Change in volume per atom, substitution energy and distance to the site's neighbours of point defects in crystals that contain gallium

For 10 point defects in crystals that contain gallium, the change in volume per atom, substitution energy and distance to the site's neighbours were computed at the MACE-MPA-0 level in MACE and are listed here.

```
crystal      crystal structure                      defect  change in volume (%)  substitution energy (eV)  mean distance to neighbours (Å)
Ga2TeS2                 I4_1md  Pb-doped, cell of 30 atoms                 3.876                      1.46                             2.84
SrGa2Te2Se2               Cccm  Sb-doped, cell of 28 atoms                 1.221                      1.89                             2.68
AlGaO3                      Cm   N-doped, cell of 30 atoms                 0.652                      4.70                             1.84
Al5GaAs6                    Cm  Ge-doped, cell of 36 atoms                 0.488                      1.40                             2.49
Ga3In2As5                  R3m  Cd-doped, cell of 30 atoms                 0.089                      0.30                             2.63
LiGaS2                   I-42d  Cl-doped, cell of 32 atoms                −0.156                     −0.22                             2.55
Ga2InAsP2                 Imm2  Si-doped, cell of 30 atoms                −0.405                      1.02                             2.47
La2AlGaO6                  R-3  Ge-doped, cell of 40 atoms                −0.496                      1.16                             1.93
GaInP2                    P3m1  Mg-doped, cell of 32 atoms                −0.501                     −0.68                             2.51
ThGa2                   P6/mmm   Y-doped, cell of 24 atoms                −0.674                     −0.01                             3.24
```

Of the crystals in the table, Pb-doped Ga2TeS2 had the largest change in volume per atom (3.876 %) and Y-doped ThGa2 the smallest change in volume per atom (−0.674 %). As a tendency, a higher substitution energy went with a larger change in volume per atom in this table. An exception to this was found in N-doped AlGaO3 compared with Pb-doped Ga2TeS2: 4.70 eV against 1.46 eV for the substitution energy, which is higher for N-doped AlGaO3, but 0.652 % against 3.876 % for the change in volume per atom, which is smaller for N-doped AlGaO3.

All defects were treated as neutral. Their energies refer to atoms exchanged with the pure elements.